The table below lists the band gap and effective electron mass of 7 crystals that contain scandium, calculated with LDA in CP2K 2026.2. Structural relaxation was carried out separately, with PBE, before the present calculations.

```
crystal,structure,band gap (eV),electron mass (mₑ)
Sc2O3,Ia-3,3.7,1.092
CaLaScO4,I4mm,3.4,0.615
Sc4InN5,I4/m,0.9,0.568
ScGaO3,C2/m,3.1,0.424
YSc2Al2GaN6,C2,1.1,0.405
Y2ScInN4,R3m,0.8,0.366
ScZn4InO7,P6_3/mmc,1.1,0.196
```

The largest effective electron mass in the table belongs to Sc2O3, at 1.092 mₑ. The smallest belongs to ScZn4InO7, at 0.196 mₑ. In most cases, a crystal with a larger band gap also has a larger effective electron mass. YSc2Al2GaN6 and Sc4InN5 run against this tendency. YSc2Al2GaN6 has the larger band gap of the two (1.1 eV against 0.9 eV), yet its effective electron mass is smaller (0.405 mₑ against 0.568 mₑ). Averaged over the 3 crystals that contain indium, the effective electron mass is 0.377 mₑ. For the others the average is 0.634 mₑ.